This table gives minimum direct gaps for 9 crystals of space group P4/mmm. None of these values are measured. They come from TPSS calculations carried out in VASP 6.6.1. We took the structures as relaxed with PBE and did not relax them again. No calculation was needed for the mean atomic mass, since it follows from the formula.

| crystal | minimum direct gap (eV) | mean atomic mass (u) |
|---|---|---|
| SrCaTi2O6 | 2.01 | 32 |
| NaLaTi2O6 | 2.23 | 35 |
| ZrTiPb2O6 | 2.26 | 65 |
| CdPbCl4 | 2.63 | 77 |
| SrCaZr2O6 | 3.49 | 41 |
| NaLaHf2O6 | 3.87 | 61 |
| SrCaHf2O6 | 3.88 | 58 |
| BaSrHf2O6 | 4.02 | 68 |
| Cs5ICl4 | 4.54 | 93 |

The minimum direct gap and the mean atomic mass tend to go together in this table: a larger minimum direct gap usually comes with a higher mean atomic mass. Compare SrCaHf2O6 with CdPbCl4. Although SrCaHf2O6 has the larger minimum direct gap (3.88 eV versus 2.63 eV), its mean atomic mass of 58 u is lower than the 77 u of CdPbCl4. The same kind of deviation appears when SrCaZr2O6 is compared with ZrTiPb2O6. The minimum direct gap is larger for SrCaZr2O6 than for ZrTiPb2O6, at 3.49 eV and 2.26 eV respectively, whereas the mean atomic mass is lower for SrCaZr2O6 than for ZrTiPb2O6, at 41 u against 65 u. The series SrCaTi2O6 2.01 eV, SrCaZr2O6 3.49 eV, SrCaHf2O6 3.88 eV replaces one element by the next one down its group each time. The minimum direct gap goes up at each step.